Here you find calculated formation energy, Fermi velocity and volume per atom for 13 crystals of three elements. The method is TPSS, and the program is VASP. Note the difference: the mean atomic mass is not computed. It is fixed by the formula.

| crystal | structure | mean atomic mass (u) | formation energy (eV/atom) | mean Fermi velocity (×10⁵ m/s) | volume per atom (Å³) |
|---|---|---|---|---|---|
| HfMoN | P3m1 | 96.15 | -0.81 | 5.68 | 13.72 |
| CrMoN2 | P-3m1 | 43.99 | -0.46 | 4.39 | 9.12 |
| CoIrSi2 | P4/mmm | 76.83 | -0.43 | 3.26 | 11.83 |
| MnAlCo2 | Heusler | 49.95 | -0.40 | 1.60 | 11.25 |
| WMoN2 | P-3m1 | 76.95 | -0.33 | 7.21 | 10.16 |
| Nb2SiN | P4/mmm | 56.98 | -0.15 | 5.46 | 14.04 |
| MgAgSn | half-Heusler | 83.63 | -0.14 | 10.02 | 22.89 |
| ZrAlC2 | P4/mmm | 35.56 | -0.13 | 4.37 | 11.77 |
| MgZnSn | half-Heusler | 69.46 | -0.09 | 9.06 | 21.77 |
| TiMoSi | P3m1 | 57.30 | -0.06 | 2.89 | 15.73 |
| InIrAs | half-Heusler | 127.32 | -0.01 | 6.07 | 19.97 |
| MnAg2Sn | Heusler | 97.35 | 0.11 | 7.35 | 18.06 |
| WSiC2 | P3m1 | 58.99 | 0.26 | 4.47 | 11.68 |

The Fermi velocity spans from 1.60 ×10⁵ m/s for MnAlCo2 to 10.02 ×10⁵ m/s for MgAgSn. Compare the Fermi velocity and mean atomic mass columns. Mostly, where the Fermi velocity is higher, the mean atomic mass is higher too. Take Nb2SiN and CoIrSi2. The Fermi velocity of Nb2SiN is higher (5.46 ×10⁵ m/s vs. 3.26 ×10⁵ m/s), but its mean atomic mass is lower (56.98 u vs. 76.83 u). This goes against the trend.